I ran PBEsol calculations in Quantum ESPRESSO 7.5 for 8 films that contain hydrogen. The table gives their work function, surface energy and band gap.

```
crystal,crystal structure,film,work function (eV),surface energy (J/m²),band gap (eV)
TaVH(010),Cm,6.4 Å,3.8,2.95,0.0
NiH(110),rock salt,3.9 Å,4.5,2.11,0.0
Li4RhH4(001),I4/m,6.1 Å,3.2,0.73,0.0
CaNiGeH(100),P4/nmm,5.9 Å,3.3,1.11,0.0
VSnH(11-20),P-6m2,8.1 Å,4.2,1.38,0.0
TiH2(101),I4/mmm,12.6 Å,4.2,1.55,0.0
BaAlSiH(11-20),P3m1,6.5 Å,3.8,0.97,0.0
YZrHCl(11-20),R3m,5.3 Å,3.1,0.88,0.0
```

The surface energy of TaVH(010) is the highest here, 2.95 J/m². The surface energy of Li4RhH4(001) is the lowest, 0.73 J/m². Crystals with a larger work function mostly have a higher surface energy as well. It is a tendency, not a strict rule. VSnH(11-20) is one case that doesn't fit. Its work function of 4.2 eV is larger than the 3.8 eV of TaVH(010). Its surface energy of 1.38 J/m² is lower than the 2.95 J/m² of TaVH(010).